Calculations with PW91 in Quantum ESPRESSO gave density, volume per atom and lattice parameter c for 9 crystals of space group P4/mmm that contain nitrogen. The table collects the results. The mean atomic mass is taken from the formula, not from the calculations.

| crystal | mean atomic mass (u) | density (g/cm³) | volume per atom (Å³) | c (Å) |
|---|---|---|---|---|
| La2PN | 81 | 5.686 | 23.57 | 5.7481 |
| Y2PN | 56 | 4.871 | 18.99 | 5.3561 |
| YScN2 | 40 | 5.090 | 13.20 | 4.7173 |
| YGaN2 | 47 | 6.027 | 12.86 | 4.6580 |
| YAlN2 | 36 | 4.873 | 12.26 | 4.5903 |
| ZrHfN2 | 74 | 10.370 | 11.92 | 4.5659 |
| HfTaCN | 96 | 13.930 | 11.49 | 4.5394 |
| ZrNbN2 | 53 | 7.690 | 11.45 | 4.5090 |
| AgAu2N | 129 | 10.636 | 20.13 | 4.4424 |

The lattice parameter c is largest for La2PN (5.7481 Å). It is smallest for AgAu2N (4.4424 Å). The table shows a tendency. As the lattice parameter c grows, the density mostly falls.

The tendency fails for La2PN and YAlN2. The lattice parameter c is 5.7481 Å for La2PN and 4.5903 Å for YAlN2. The density is 5.686 g/cm³ for La2PN and 4.873 g/cm³ for YAlN2, so that of La2PN is higher. The crystals HfTaCN and ZrNbN2 have nearly the same lattice parameter c, 4.5394 Å and 4.5090 Å. Their density differs clearly, with 13.930 g/cm³ for HfTaCN and 7.690 g/cm³ for ZrNbN2.